# Crystals of three elements: calculated density and volume per atom

The table below lists the density and volume per atom of 13 crystals of three elements, as calculated with PBEsol+D3 in SIESTA.

\begin{tabular}{lrrr}
\hline
crystal & structure & density (g/cm³) & volume per atom (Å³) \\
\hline
Sn2IF3 & Cmcm & 5.4 & 21.780 \\
KBiO3 & R-3c & 6.5 & 15.052 \\
CdPbI4 & P3m1 & 6.2 & 36.668 \\
Bi2Te2Se & R-3m & 8.0 & 31.302 \\
Sb4Se5S & Cm & 5.9 & 25.571 \\
CsPb2Cl5 & I4/mcm & 5.2 & 28.981 \\
K2SiF6 & Fm-3m & 2.9 & 13.828 \\
Ga2SeS & P6\_3mc & 4.6 & 22.522 \\
K6I3N & Fm-3m & 2.6 & 40.483 \\
Ga3SbP2 & Imm2 & 4.8 & 22.617 \\
CsPb2I5 & I4/mcm & 6.4 & 38.151 \\
Ga2SbAs & P3m1 & 5.4 & 25.685 \\
Cd2SeS & Cm & 5.4 & 25.815 \\
\hline
\end{tabular}

The volume per atom gives little indication of the density here, since the two do not follow each other in any clear way. Density follows directly from two quantities: the mean atomic mass and the volume per atom. Dividing the first, in u, by the second, in Å³, and multiplying by 1.6605 yields the density in g/cm³.